We calculated the maximum gap near the Fermi level, outward shift of the neighbours and defect formation energy of 9 vanadium vacancies with PBEsol, using VASP. The results are shown in the table below.

| crystal | crystal structure | defect | max. gap near the Fermi level (eV) | mean outward shift of neighbours (Å) | defect formation energy (eV) |
|---|---|---|---|---|---|
| VInC2 | R3m | V vacancy, cell of 27 atoms | 0.65 | 0.97 | 3.1 |
| VAlC2 | R3m | V vacancy, cell of 27 atoms | 0.37 | 0.36 | 8.2 |
| LiMgVO4 | Cmcm | V vacancy, cell of 27 atoms | 1.28 | 0.07 | 16.1 |
| VCoNiSi3 | R3m | V vacancy, cell of 23 atoms | 0.22 | 0.04 | 2.5 |
| VCu3Se4 | P-43m | V vacancy, cell of 31 atoms | 0.48 | −0.06 | 4.8 |
| TaVO5 | P4/nmm | V vacancy, cell of 27 atoms | 1.08 | −0.18 | 16.2 |
| K2V2MnO7 | P-42_1m | V vacancy, cell of 23 atoms | 0.54 | −0.41 | 9.9 |
| Li3VO4 | Pmn2_1 | V vacancy, cell of 31 atoms | 1.49 | −0.43 | 12.8 |
| YVO4 | I4_1/amd | V vacancy, cell of 35 atoms | 1.11 | −0.45 | 12.2 |

Comparing any two crystals in the table, the one with the higher defect formation energy will usually have the larger maximum gap near the Fermi level too. This is a general pattern rather than a rule without exceptions. The V vacancy in VAlC2 does not follow this pattern. Its defect formation energy of 8.2 eV is higher than the 3.1 eV of the V vacancy in VInC2, yet its maximum gap near the Fermi level, 0.37 eV, is smaller than that of the V vacancy in VInC2 (0.65 eV). The maximum gap near the Fermi level spans a range from 0.22 eV for the V vacancy in VCoNiSi3 up to 1.49 eV for the V vacancy in Li3VO4. These are the smallest and largest values in the table.

The defects here are neutral, and their energies are given for atoms exchanged with the pure elements.